# A look at Young's modulus and mean nearest-neighbour distance in crystals that contain copper

What follows are the calculated Young's modulus and mean nearest-neighbour distance of 18 crystals that contain copper. The method was PET-OMat-S, and the program was UPET.

```
crystal             Young's modulus (GPa)  mean nearest-neighbour distance (Å)
V2Cu2O7 (C2/m)                       44.6                                 1.77
MnCu3Se2S2 (Cmm2)                    38.9                                 2.27
V2CuAuSe4 (P-6m2)                    67.4                                 2.41
Al2CuAsSe2 (I-4m2)                   82.2                                 2.44
Al5Cu3Ir (Imm2)                     120.5                                 2.48
AlNi2Cu3 (Pm)                       157.9                                 2.50
CuPtGe2 (Pnnm)                       92.3                                 2.54
Al3NiCuRu (P4mm)                    196.3                                 2.54
Al6Co2CuPt3 (Pmm2)                  152.1                                 2.54
CoCuPt (P3m1)                       210.0                                 2.56
Mn2CuIr (Pmmm)                      233.1                                 2.58
Cu3Bi (Pmmn)                         78.9                                 2.59
NiCuAg2Sn2 (Immm)                    43.6                                 2.69
CuAgPd2 (Heusler)                    71.0                                 2.70
ZrTiCu (P4/nmm)                      92.3                                 2.73
GaCuAg5Sn (Pmm2)                     44.5                                 2.84
CuAg3Pd2Sn2 (Amm2)                   67.4                                 2.85
CuAg2Sn (Pmm2)                       53.7                                 2.87
```

Sorting the crystals by mean nearest-neighbour distance does not sort them by Young's modulus in any recognisable way. At the top of the Young's modulus scale sits Mn2CuIr, with 233.1 GPa. At the bottom sits MnCu3Se2S2, with 38.9 GPa. The 4 crystals that contain tin have a mean Young's modulus of 52.3 GPa. The others average 117.0 GPa.